### Notes on crystals with the cubic perovskite structure that contain boron: density and volume per atom

Below you find the density and volume per atom for 8 crystals with the cubic perovskite structure that contain boron. The numbers are calculated values. We used PBE in the unnamed plane-wave code. Mean atomic mass comes straight from the chemical formula, not from the calculations.

```
crystal  density (g/cm³)  volume per atom (Å³)  mean atomic mass (u)
WSiB3                7.2                  11.2                 48.87
ScBS3                3.3                  15.2                 30.39
LiBC3                2.2                   8.0                 10.76
CsBH3                4.5                  10.8                 29.35
CrCdB3               4.1                  16.1                 39.37
LiBH3                1.2                   5.9                  4.15
SrPtB3               5.6                  18.7                 63.03
AlFeB3               3.5                  11.0                 23.05
```

Crystals with a higher mean atomic mass tend to have a higher density as well. The tendency does not always hold. For ScBS3 the mean atomic mass is 30.39 u, for CsBH3 it is 29.35 u. The density of ScBS3 is 3.3 g/cm³, which is lower than the 4.5 g/cm³ of CsBH3. The crystal ScBS3 has heavier atoms than CsBH3, yet a lower density. The reason is space. Each atom in ScBS3 has a volume of 15.2 Å³, while in CsBH3 it is 10.8 Å³. The highest density belongs to WSiB3 (7.2 g/cm³). The lowest density belongs to LiBH3 (1.2 g/cm³).